For each of 11 sheets that contain germanium, the file records the layer spacing, mean nearest-neighbour distance and energy above the bulk as calculated with PET-MAD-S 1.6+D3(BJ) using UPET.

| crystal | form | layer spacing (Å) | mean nearest-neighbour distance (Å) | energy above the bulk (J/m²) |
|---|---|---|---|---|
| GeSnSb4Te8 | 2 layers | 14.1735 | 2.97 | 0.4 |
| GeSnBi4Se8 | 2 layers | 13.4132 | 2.82 | 0.4 |
| GeBiTe3 | 2 layers | 7.2961 | 2.67 | 0.3 |
| ZnGeBr6 | 5 layers | 6.1537 | 2.51 | 0.2 |
| GeSnSe3S | 2 layers | 6.0686 | 2.54 | 0.3 |
| GeSn2Se4S2 | 2 layers | 6.0581 | 2.57 | 0.3 |
| Ge2SnSe3S3 | 3 layers | 6.0133 | 2.50 | 0.3 |
| GeSeS | 2 layers | 5.9973 | 2.47 | 0.4 |
| GeSnSe2S2 | 4 layers | 5.9908 | 2.52 | 0.4 |
| GeSnS4 | 3 layers | 5.8867 | 2.45 | 0.3 |
| GeS2 | 2 layers | 5.5420 | 2.23 | 0.3 |

GeSnSb4Te8 has the largest layer spacing of all entries, at 14.1735 Å. At the other end is GeS2, with 5.5420 Å. As a rule, though not without exception, a larger layer spacing is accompanied by a larger mean nearest-neighbour distance in this set. One counter-example is ZnGeBr6, whose layer spacing of 6.1537 Å is larger than the 6.0581 Å of GeSn2Se4S2. Even so, its mean nearest-neighbour distance is smaller, at 2.51 Å compared with 2.57 Å. Ge2SnSe3S3 and GeSnSe2S2 also run against the trend. At 6.0133 Å, the layer spacing of Ge2SnSe3S3 is larger than that of GeSnSe2S2, which is 5.9908 Å. Even so, Ge2SnSe3S3 has the smaller mean nearest-neighbour distance: 2.50 Å, compared with 2.52 Å for GeSnSe2S2. Taking only the 7 crystals that contain sulfur, the mean layer spacing comes to 5.9367 Å. The other crystals give a mean of 10.2591 Å.